The density, band gap and volume per atom of crystals that contain calcium

Here are 10 crystals that contain calcium, each with its density, band gap and volume per atom as calculated using PBE+D3 in CP2K.

| crystal | structure | density (g/cm³) | band gap (eV) | volume per atom (Å³) |
|---|---|---|---|---|
| Ca2OF2 | Cmmm | 3.0 | 2.929 | 14.8 |
| Ca4SbAs | I4mm | 3.4 | 0.000 | 29.1 |
| CaBr2 | fluorite | 3.6 | 3.884 | 30.4 |
| Ca4SnPbO8 | P2/m | 5.3 | 1.883 | 13.8 |
| CaCl2 | fluorite | 2.4 | 4.853 | 25.3 |
| Ca2SnO4 | Pbam | 4.6 | 2.597 | 13.4 |
| Ca2P | R-3m | 1.8 | 0.000 | 33.9 |
| Cs2CaZnBr6 | Fm-3m | 4.2 | 2.414 | 34.0 |
| CaH2 | fluorite | 1.9 | 0.000 | 12.6 |
| CaZn2 | Imma | 4.6 | 0.000 | 20.5 |

In this table, the volume per atom does not rise or fall in any consistent way with the density. Mean atomic mass divided by volume per atom gives the density. Working in u and Å³, the ratio needs multiplying by 1.6605 to come out in g/cm³.